## Table: minimum direct gap and Poisson's ratio of crystals of space group R3m

For 14 crystals of space group R3m, the minimum direct gap and Poisson's ratio were calculated with PBEsol using VASP. The results are tabulated below.

| crystal | minimum direct gap (eV) | Poisson's ratio |
|---|---|---|
| MgZnCd2Se4 | 0.891 | 0.3536 |
| MgZn2CdS4 | 1.591 | 0.3445 |
| MgZnS2 | 2.367 | 0.3402 |
| Zn4HgS5 | 0.870 | 0.3257 |
| LuAlO3 | 3.705 | 0.3054 |
| Li3NbTe3Se | 1.904 | 0.3043 |
| ZnTe | 1.255 | 0.2963 |
| Al3InSb4 | 0.772 | 0.2778 |
| Al3InAs4 | 0.918 | 0.2767 |
| SnPbSeS | 1.481 | 0.2633 |
| ZnBe3Se2S2 | 2.641 | 0.2553 |
| AlGa3SbP3 | 0.426 | 0.2538 |
| AlGa3P4 | 1.704 | 0.2503 |
| Ga5As4P | 0.621 | 0.2423 |

In this table, knowing the minimum direct gap of a crystal said little about its Poisson's ratio. The minimum direct gap was largest for LuAlO3 (3.705 eV) and smallest for AlGa3SbP3 (0.426 eV).

These calculations did not show whether all of these crystals can be made. Some of them exist only on paper.